Crystals that contain silicon: elastic constant C12, elastic constant C33 and volume per atom

I ran PET-OMat-S calculations in UPET for 11 crystals that contain silicon. The table gives their elastic constant C12, elastic constant C33 and volume per atom. Mean atomic mass needs no calculation here. The formula alone gives it.

```
crystal      structure  C12 (GPa)  mean atomic mass (u)  C33 (GPa)  volume per atom (Å³)
Ti2V2SiGe         P4mm     174.88                  49.7        303                14.887
Lu2FeRuSi2       P-4m2      63.60                  93.8        149                17.711
Rb2PtSi2         P-3m1      14.33                  84.4        203                41.743
LuMnCoSi2        I-4m2      95.03                  69.0        166                14.783
CrRu3Si4            R3     135.55                  58.4        339                13.051
ZrCo6Si6        P6/mmm     103.38                  47.2        496                12.056
Ni6MoSi6        P6/mmm     131.13                  47.4        451                11.872
VCoSi4            R-3m     123.29                  37.0        274                13.965
CoPd3Si2Ge2       P4mm      57.75                  72.5        251                14.472
CoPt3Si8          R-3m     112.07                  72.4        204                15.438
HfCo6SiGe5        P6mm      98.21                  71.0        431                13.002
```

Crystals with a higher mean atomic mass mostly have a lower elastic constant C12. It is a tendency, not a strict rule. Ti2V2SiGe and VCoSi4 go against this. Ti2V2SiGe has the higher mean atomic mass, 49.7 u against 37.0 u. Yet its elastic constant C12 is higher, 174.88 GPa against 123.29 GPa. The elastic constant C12 ranges from 14.33 GPa for Rb2PtSi2 to 174.88 GPa for Ti2V2SiGe.